### Density and mean nearest-neighbour distance of crystals of space group I4_1/amd

Shown below are 13 crystals of space group I4_1/amd with their density and mean nearest-neighbour distance. All values were calculated with TPSS using VASP.

```
crystal  density (g/cm³)  mean nearest-neighbour distance (Å)
CaCrO4               3.1                                 1.79
LaVO4                4.5                                 1.86
CaMoO4               3.6                                 1.88
LiAlO2               3.5                                 1.90
LiGaO2               5.1                                 1.98
SnO2                 6.0                                 2.08
LiInO2               5.8                                 2.19
LiYO2                4.2                                 2.24
LaSi2                5.0                                 2.61
LaGa2                6.6                                 2.77
LaGe2                6.5                                 2.79
Sn                   7.1                                 3.04
Sb                   7.0                                 3.13
```

The largest mean nearest-neighbour distance in the table belongs to Sb (3.13 Å), the smallest to CaCrO4 (1.79 Å). There is a tendency for a higher density to go with a larger mean nearest-neighbour distance. The trend does not hold everywhere. Compared with LiYO2, LiGaO2 has a higher density (5.1 g/cm³ against 4.2 g/cm³), but its mean nearest-neighbour distance is smaller (1.98 Å against 2.24 Å). The density does not settle the mean nearest-neighbour distance, as LiGaO2 and LaSi2 show. Their density is close (5.1 g/cm³ against 5.0 g/cm³), while their mean nearest-neighbour distance is 1.98 Å against 2.61 Å. Along LiAlO2 1.90 Å, LiGaO2 1.98 Å, LiInO2 2.19 Å, one element changes down a single group, and each step brings a larger value of the mean nearest-neighbour distance.